### Overview of the band gap, formation energy, maximum zone-centre phonon frequency without LO shift and minimum optical phonon frequency of crystals that contain zirconium

This table gives the band gap, formation energy, maximum zone-centre phonon frequency without LO shift and minimum optical phonon frequency of 8 crystals that contain zirconium. All values were calculated with rVV10 using the unnamed code.

| crystal | structure | band gap (eV) | formation energy (eV/atom) | max. phonon at Γ, no LO shift (cm⁻¹) | min. optical phonon at Γ (cm⁻¹) |
|---|---|---|---|---|---|
| ZrSnS4 | P-3m1 | 0.779 | -1.100 | 334 | 28 |
| ZrHfSe2S2 | P3m1 | 0.609 | -1.498 | 307 | 24 |
| Zr3Se2S4 | P-3m1 | 0.525 | -1.574 | 321 | 24 |
| ZrSnSe4 | P-3m1 | 0.171 | -0.804 | 240 | 22 |
| Zr4Te7Se | P3m1 | 0.000 | -0.783 | 214 | 10 |
| ZrWS4 | P2/m | 0.000 | -1.089 | 349 | 78 |
| ZrNbTe2S2 | P-6m2 | 0.000 | -0.834 | 350 | -50 |
| ZrSnTe4 | P-3m1 | 0.000 | -0.445 | 195 | 19 |

The band gap decreases monotonically along ZrSnS4 0.779 eV, ZrSnSe4 0.171 eV, ZrSnTe4 0.000 eV, where only one element changes down a group. Looking at the band gaps and formation energies together, a larger band gap is mostly accompanied by a lower formation energy. This does not hold for ZrSnS4 and Zr3Se2S4. Although the band gap of ZrSnS4 is larger (0.779 eV compared with 0.525 eV), its formation energy of -1.100 eV/atom is higher than the -1.574 eV/atom of Zr3Se2S4. The mean band gap is 0.000 eV among the 3 crystals that contain tellurium and 0.417 eV among the others. Following common practice, I report imaginary phonon frequencies as negative numbers in the table. Any such value indicates that the structure is not stable in this form.